Here are 8 films that contain niobium with their net spin moment per atom, work function and density of states near the Fermi level, calculated with PBEsol using GPAW.

| crystal | crystal structure | film | net moment per atom (μB) | work function (eV) | DOS within 0.2 eV of the Fermi level (states/eV per atom) |
|---|---|---|---|---|---|
| NbZn2Fe(110) | P4/mmm | 7.7 Å | 0.612 | 4.3 | 0.66 |
| Nb2Cr3Co5(110) | – | 9 Å, Nb at the surface | 0.069 | 4.3 | 1.31 |
| NbFe2(10-10) | P6_3/mmc | 8.1 Å | 0.776 | 4.3 | 1.52 |
| NbMn(010) | Cmmm | 8.9 Å | 0.302 | 4.5 | 1.08 |
| NbMnAs2(11-20) | P-3m1 | 5.1 Å | 0.896 | 4.6 | 0.63 |
| NbVO4(100) | I-4m2 | 3.9 Å | 0.284 | 4.6 | 0.47 |
| Nb2Mo3Si10(100) | – | 8 Å, Nb at the surface | 0.051 | 4.7 | 0.57 |
| NbVSe4(001) | P2_1/c | 8.6 Å | 0.015 | 5.0 | 0.46 |

Crystals with a higher density of states near the Fermi level mostly have a smaller work function, though not in every case. NbMn(010) doesn't follow this. Its density of states near the Fermi level is higher than that of NbZn2Fe(110) (1.08 states/eV per atom against 0.66 states/eV per atom), yet its work function, 4.5 eV, is larger than the 4.3 eV of NbZn2Fe(110).